Below are density, formation energy and minimum direct gap of 11 crystals of four elements. None of the values is measured. They were computed in VASP with LAK. Mean atomic mass is derived from the formula. It is not an output of the calculations.

| crystal | density (g/cm³) | formation energy (eV/atom) | mean atomic mass (u) | minimum direct gap (eV) |
|---|---|---|---|---|
| LiTaCu2S4 (P-42m) | 3.924 | −1.02 | 55 | 2.5 |
| MgZnTeSe (Pmm2) | 4.295 | −0.94 | 74 | 2.1 |
| Cs4SnPb3Br12 (Im-3m) | 4.388 | −1.62 | 112 | 1.9 |
| Zn3CdSeS3 (Amm2) | 4.436 | −0.98 | 60 | 1.9 |
| CdPbSeS (Pmm2) | 5.314 | −0.68 | 108 | 1.8 |
| BaZnAsF (P4/nmm) | 5.548 | −2.13 | 74 | 0.8 |
| NbIn2SbO8 (P2) | 6.364 | −2.24 | 48 | 3.2 |
| La2ZnSiO6 (R-3) | 6.696 | −3.18 | 47 | 5.0 |
| HfCdMoO6 (P312) | 6.816 | −2.57 | 54 | 2.8 |
| Ba2TaInO6 (Fm-3m) | 7.514 | −3.07 | 67 | 4.9 |
| HfTiPb2O6 (Imm2) | 8.992 | −2.81 | 74 | 3.2 |

No crystal here exceeds La2ZnSiO6 in minimum direct gap, at 5.0 eV. None falls below BaZnAsF, at 0.8 eV. Sorting by formation energy roughly reverses the order by minimum direct gap. The crystals with a higher formation energy mostly show a smaller minimum direct gap. MgZnTeSe and BaZnAsF form an exception. MgZnTeSe has a higher formation energy (−0.94 eV/atom against −2.13 eV/atom). Its minimum direct gap is larger all the same (2.1 eV against 0.8 eV). A mean minimum direct gap of 3.8 eV holds for the 5 crystals that contain oxygen. The remaining ones average 1.8 eV.